The table below lists the density of states near the Fermi level and distance to the site's neighbours of 14 point defects in crystals that contain palladium, all calculated with r2SCAN in the unnamed code.

| crystal | crystal structure | defect | DOS within 0.4 eV of the Fermi level (states/eV per atom) | mean distance to neighbours (Å) |
|---|---|---|---|---|
| V3Pd | Pm-3n | Nb-doped, cell of 32 atoms | 1.26 | 2.8278 |
| FePd4 | R-3m | 14.3% Cr | 0.96 | 2.7174 |
| CuPd | CsCl type | Ag-doped, cell of 32 atoms | 0.71 | 2.6110 |
| AgPd2Sn | P4/mmm | Au-doped, cell of 32 atoms | 0.48 | 2.8684 |
| PdTe2 | CdI2 type | Cu-doped, cell of 27 atoms | 0.47 | 2.7188 |
| CuPd2Sn | Pmmm | 6.25% Au | 0.45 | 2.8467 |
| ThPd2Si2 | I4/mmm | Li-doped, cell of 25 atoms | 0.42 | 2.5183 |
| LiPd2Sn | Heusler | Zn-doped, cell of 32 atoms | 0.38 | 2.6755 |
| InAuPd2Sn | P3m1 | Cd-doped, cell of 30 atoms | 0.35 | 2.9131 |
| Pd3P | Pnma | As-doped, cell of 32 atoms | 0.35 | 2.4963 |
| InPd | CsCl type | Ag-doped, cell of 32 atoms | 0.31 | 2.8925 |
| Pd2Pt2Si3Ge | Pm | 8.33% Bi, −1.6% biaxial strain in the (001) plane | 0.30 | 2.8495 |
| Pd2Si | P-62m | Ni-doped, cell of 27 atoms | 0.22 | 2.3304 |
| PdPtGe | Pm | Si-doped, cell of 27 atoms | 0.21 | 2.5711 |

Of all the entries, Nb-doped V3Pd shows the highest density of states near the Fermi level (1.26 states/eV per atom) and Si-doped PdPtGe the lowest (0.21 states/eV per atom). Comparing the density of states near the Fermi level with the distance to the site's neighbours row by row, no consistent pattern shows up.